# Computed effective electron mass and band gap of selected crystals that contain yttrium

The following entries cover 16 crystals that contain yttrium. Their effective electron mass and band gap are calculated values, obtained with PBE in CP2K. All structures used here had first been relaxed with r2SCAN. Mean atomic masses are derived from the formulae, not from the calculations.

```
crystal                   electron mass (mₑ)  mean atomic mass (u)  band gap (eV)
YSc2In3N6 (C2/m)                         0.2                 50.61          1.757
Y5Sc3In4N12 (I-4m2)                      0.2                 50.28          0.477
YSc2In2N5 (Amm2)                         0.3                 47.85          0.584
Y2ScAl8InN12 (Cm)                        0.4                 30.06          2.826
Y2Mg3As4 (P-43m)                         0.4                 61.16          1.333
YAl3O6 (R3)                              0.4                 26.58          5.124
YAlO3 (cubic perovskite)                 0.5                 32.78          2.929
Y2ScInO6 (R3)                            0.5                 43.36          3.868
Y2HfSiO7 (Cm)                            0.5                 45.13          4.717
Y2ScAlO6 (P4/mmm)                        0.5                 34.57          2.420
LaY5Al2O12 (Cm)                          0.5                 41.47          4.473
Y2HfGeO7 (Cm)                            0.6                 49.18          2.186
YNbCd2O6 (Cc)                            0.7                 50.26          2.683
La2Y2Al2O9 (P3m1)                        0.7                 43.57          1.929
YNbO4 (Cmmm)                             0.8                 40.97          2.265
La2Y2Sc2O9 (P3m1)                        1.5                 45.97          2.802
```

The band gap ranges from 0.477 eV for Y5Sc3In4N12 to 5.124 eV for YAl3O6. There is a general tendency for the mean atomic mass to be lower in crystals with a larger band gap. The tendency does not hold for Y2HfSiO7 and Y2ScAlO6. With a band gap of 4.717 eV, Y2HfSiO7 exceeds Y2ScAlO6 (2.420 eV), while its mean atomic mass of 45.13 u is higher than the 34.57 u of Y2ScAlO6. The 11 crystals that contain oxygen have a mean band gap of 3.218 eV, against 1.395 eV for the others.